## Crystals of space group Pmm2 that contain oxygen: formation energy, mean nearest-neighbour distance, density and band gap

I calculated the formation energy, mean nearest-neighbour distance, density and band gap of 10 crystals of space group Pmm2 that contain oxygen with rev-vdW-DF2. The program used was VASP. The results are collected in the table.

```
crystal	formation energy (eV/atom)	mean nearest-neighbour distance (Å)	density (g/cm³)	band gap (eV)
HfMnBr2O2	-2.2035	2.2555	5.8	1.670
NbPb2SbO6	-1.8077	2.0630	7.4	0.637
NiBiSO2	-0.6086	2.1234	8.0	0.000
TaSn2BiO6	-1.8252	2.0712	7.2	1.592
Cr2TeBr2O	-0.7005	2.3183	4.7	0.000
SnPb3O4	-1.3064	2.2698	8.4	0.882
TaSn2SbO6	-1.8114	2.0450	6.6	0.927
CuSnO2	-0.9634	2.0235	5.5	0.000
Cr4Te3Cl4O	-0.6932	2.3746	4.6	0.000
LaTaPb2O6	-2.4160	2.0970	7.9	1.778
```

The formation energy and the band gap seem to move in opposite directions. There may be exceptions to this. One exception can be seen when SnPb3O4 is compared with NbPb2SbO6. SnPb3O4 has the higher formation energy, −1.3064 eV/atom against −1.8077 eV/atom. But its band gap is larger, 0.882 eV against 0.637 eV. I split the table into two groups. The 3 crystals that contain tantalum have a mean band gap of 1.432 eV. For the rest, the mean is 0.456 eV.